Entries: 16 crystals that contain indium. Columns: band gaps, as calculated with HSEsol in the unnamed plane-wave code. These calculations use structures previously relaxed with PBEsol. Mean atomic mass comes from the formula alone, not from the calculations.

```
crystal            mean atomic mass (u)  band gap (eV)
Y2GaInO6 (P-6m2)                   45.8          3.814
Al2GaInN4 (I-4)                    36.8          3.267
GaInO3 (R3)                        46.5          3.222
ScInN2 (R-3m)                      46.9          3.053
Sc2AlIn2N5 (Cm)                    41.7          3.046
ScInN2 (C2/m)                      46.9          2.537
Ga2InBN4 (Cm)                      40.1          2.251
InAlN2 (P3m1)                      42.5          2.047
Al2GaIn3N6 (P31m)                  46.0          1.862
Al2GaIn2P5 (R3m)                   50.8          1.847
Ga4InN5 (R-3m)                     46.4          1.626
Al3InSb3As (R3m)                   79.5          1.138
AlGa2In3As6 (C2)                   80.0          0.873
In2AsP (R3m)                       83.9          0.725
AlIn4Sb2P3 (Cm)                    82.3          0.486
In4BSb3As2 (R3m)                   98.5          0.000
```

Where the band gap is larger, the mean atomic mass is lower in most cases. Not every pair follows this. For GaInO3 the band gap is 3.222 eV, for Ga2InBN4 it is 2.251 eV, yet the mean atomic mass of GaInO3, at 46.5 u, is higher than the 40.1 u of Ga2InBN4.

A further exception: ScInN2 (R-3m) has the larger band gap (3.053 eV against 2.047 eV), yet its mean atomic mass is higher than that of InAlN2 (46.9 u against 42.5 u). Of the entries, 3 contain antimony. Their band gap averages 0.541 eV, that of the others 2.321 eV. The band gap is largest for Y2GaInO6 and smallest for In4BSb3As2, at 3.814 eV and 0.000 eV.

Whether every crystal here can actually be made is not settled by calculations of this kind. Some are known only on paper.